Crystals that contain aluminium and their calculated density, volume per atom and density of states near the Fermi level

The entries in the table are the density, volume per atom and density of states near the Fermi level of 12 crystals that contain aluminium, computed with r2SCAN+SOC in the unnamed code. The mean atomic mass is simply obtained from the formula, whereas the other values come from the calculations.

| crystal | structure | mean atomic mass (u) | density (g/cm³) | volume per atom (Å³) | DOS within 0.2 eV of the Fermi level (states/eV per atom) |
|---|---|---|---|---|---|
| AlAu5 | P-62m | 169 | 16.6 | 16.9 | 0.3 |
| Ta4Al3 | P6/mmm | 115 | 11.5 | 16.5 | 0.7 |
| Al2CuIr | P4/mmm | 77 | 9.8 | 13.2 | 0.3 |
| TaAlMoC | P6_3mc | 79 | 9.5 | 13.8 | 0.4 |
| V3Al2WC2 | P3m1 | 52 | 7.1 | 12.2 | 0.5 |
| AlCu2 | P4/nmm | 51 | 6.4 | 13.3 | 0.4 |
| AlCo | CsCl type | 43 | 6.3 | 11.3 | 0.4 |
| AlNi | CsCl type | 43 | 6.1 | 11.7 | 0.4 |
| TiTaVAl5 | P4/mmm | 52 | 5.6 | 15.5 | 0.4 |
| TiAl6W | P4/mmm | 49 | 5.4 | 15.1 | 0.3 |
| Al2InBiAs2 | P3m1 | 88 | 5.3 | 27.5 | 0.1 |
| BaAl2 | cubic Laves | 64 | 4.1 | 25.7 | 0.5 |

The volume per atom ranges from 11.3 Å³ for AlCo to 27.5 Å³ for Al2InBiAs2. The mean atomic mass and the volume per atom go roughly hand in hand: a higher mean atomic mass usually comes with a larger volume per atom. Al2CuIr and TiAl6W show that the rule can fail. The mean atomic mass is higher for Al2CuIr (77 u) than for TiAl6W (49 u), whereas the volume per atom is smaller for Al2CuIr (13.2 Å³) than for TiAl6W (15.1 Å³).